Calculated with PET-OMat-S in UPET 0.3.1, the volume per atom, elastic constant C12 and Poisson's ratio of 8 crystals of the CsCl type that contain rhodium are summarized in the following table.

```
crystal  volume per atom (Å³)  C12 (GPa)  Poisson's ratio
YRh                      20.2      65.03             0.32
InRh                     17.0     136.36             0.39
ScRh                     16.9      74.37             0.29
MnRh                     13.9      93.77             0.25
ZnRh                     13.8     137.75             0.32
FeRh                     13.5     179.74             0.38
AlRh                     13.5     140.12             0.29
CuRh                     13.1     172.81             0.40
```

- Of all entries, YRh has the largest volume per atom (20.2 Å³) and CuRh the smallest (13.1 Å³).
- A higher elastic constant C12 mostly goes together with a smaller volume per atom.
- Exceptions do occur. InRh has a higher elastic constant C12 than ScRh (136.36 GPa against 74.37 GPa), yet its volume per atom is larger (17.0 Å³ against 16.9 Å³).